Degree of spin polarisation near the Fermi level and net spin moment per atom across crystals of space group P3m1

This screening covered 8 crystals of space group P3m1. Their degree of spin polarisation near the Fermi level and net spin moment per atom were computed with rVV10 in VASP and are collected in the table. The mean atomic mass is not a calculated result. It follows directly from the chemical formula.

```
crystal    degree of spin polarisation (%)  mean atomic mass (u)  net moment per atom (μB)
Mn2PCl                                   9                  44.1                      0.07
Re2SeS3                                 25                  91.3                      0.05
Mn2PBr                                  35                  55.2                      0.05
ReSnSeS3                                73                  80.0                      0.15
VWTe2S2                                 74                  92.4                      0.13
VGe2PS5                                 77                  43.1                      0.20
VGe2SbTe5                               92                 106.2                      0.23
VGe2SbSe5                              100                  79.2                      0.22
```

The 3 crystals that contain germanium have a mean net spin moment per atom of 0.22 μB, compared with 0.09 μB for the rest. Where the degree of spin polarisation near the Fermi level is higher, the net spin moment per atom is usually larger too. The trend has exceptions. Mn2PBr has a higher degree of spin polarisation near the Fermi level than Mn2PCl (35 % against 9 %), yet its net spin moment per atom, 0.05 μB, is smaller than that of Mn2PCl, 0.07 μB.